This entry lists 8 crystals that contain oxygen together with their minimum direct gaps, which I obtained from r2SCAN+D4 calculations in VASP 6.6.1. The geometries come from an earlier relaxation with PBE. Unlike the other columns, the mean atomic mass needs no calculation, since the formula fixes it.

```
crystal	structure	minimum direct gap (eV)	mean atomic mass (u)
MgO	zinc blende	4.155	20
BaMgC2O6	R-3c	5.110	28
MgZnO2	R-3m	3.417	30
MgZnO2	Cm	2.211	30
Mg3Zn5O8	Pm	1.990	33
MgZn3O4	Amm2	1.691	36
Ga2CdO4	spinel	2.204	45
GaHgO2	Cmmm	1.693	76
```

BaMgC2O6 has the largest minimum direct gap in the table, 5.110 eV, and MgZn3O4 the smallest, 1.691 eV. There is a tendency for the minimum direct gap to be smaller in crystals whose mean atomic mass is higher, but it does not hold for every pair. BaMgC2O6 does not fit this: its mean atomic mass is higher than that of MgO (28 u against 20 u), yet its minimum direct gap is larger (5.110 eV against 4.155 eV).